# Table of net spin moments per atom, crystals that contain vanadium

Calculated values (PBEsol, FLEUR) of the net spin moments per atom are tabulated for 9 crystals that contain vanadium. Prior to these calculations, all structures had been relaxed with PBE. Unlike the other columns, the mean atomic mass is fixed by the formula.

\begin{tabular}{lrr}
\hline
crystal & net moment per atom (μB) & mean atomic mass (u) \\
\hline
VCo2NiSi2 (Pmc2\_1) & 0.29 & 47.3 \\
LiV2O4 (P2\_1/m) & 0.43 & 24.7 \\
NbVO4 (Cmmm) & 0.31 & 34.6 \\
VWO4 (P2\_1/c) & 0.36 & 49.8 \\
TiVMnCo (P4mm) & 0.19 & 53.2 \\
Lu2VCrO6 (P4/mmm) & 0.42 & 54.9 \\
TaVGe2 (R-3m) & 0.21 & 94.3 \\
VNiPt2Si2 (Pmc2\_1) & 0.29 & 92.7 \\
TaVTe8 (P422) & 0.04 & 125.3 \\
\hline
\end{tabular}

Crystals with a larger net spin moment per atom mostly have a lower mean atomic mass. An exception is Lu2VCrO6: its net spin moment per atom is larger than that of VCo2NiSi2 (0.42 μB against 0.29 μB), yet its mean atomic mass is higher (54.9 u against 47.3 u). An exception is also observed between VNiPt2Si2 and TiVMnCo. With net spin moment per atom values of 0.29 μB and 0.19 μB, the larger net spin moment per atom belongs to VNiPt2Si2. However, the mean atomic mass of VNiPt2Si2 (92.7 u) is higher than that of TiVMnCo (53.2 u). The net spin moment per atom of LiV2O4, 0.43 μB, is the largest net spin moment per atom in the table. At the other end stands TaVTe8 with 0.04 μB. Mean net spin moment per atom: 0.38 μB for the 4 crystals that contain oxygen, 0.20 μB for all others.